For 11 crystals that contain tin, the density, Fermi velocity and mean nearest-neighbour distance were calculated with r2SCAN, using VASP, and are collected in the table.

\begin{tabular}{lrrr}
\hline
crystal & density (g/cm³) & mean Fermi velocity (×10⁵ m/s) & mean nearest-neighbour distance (Å) \\
\hline
CoCuAuSn (P3m1) & 10.710 & 3.808 & 2.510 \\
In2NiSn (Heusler) & 7.934 & 5.986 & 3.025 \\
ScPt2Sn (Heusler) & 12.928 & 6.968 & 2.848 \\
Ni2AuSn (Heusler) & 12.458 & 7.112 & 2.656 \\
ZnSnSeS (P4/mmm) & 5.660 & 8.710 & 2.757 \\
LiInAuSn (F-43m) & 8.904 & 9.175 & 2.981 \\
InPtSn (half-Heusler) & 10.714 & 10.992 & 2.784 \\
CuSn (NiAs type) & 8.117 & 11.762 & 2.603 \\
InAg2Sn (Cmmm) & 8.833 & 11.969 & 3.089 \\
CuSn (R-3m) & 8.124 & 12.560 & 2.748 \\
Cu3Sn (Fm-3m) & 9.105 & 13.135 & 2.636 \\
\hline
\end{tabular}

No consistent tendency links the density to the Fermi velocity among the listed crystals. The 3 crystals that contain gold have a mean Fermi velocity of 6.698 ×10⁵ m/s, against 10.260 ×10⁵ m/s for the remaining crystals. The highest Fermi velocity in the table is found for Cu3Sn (13.135 ×10⁵ m/s), the lowest for CoCuAuSn (3.808 ×10⁵ m/s).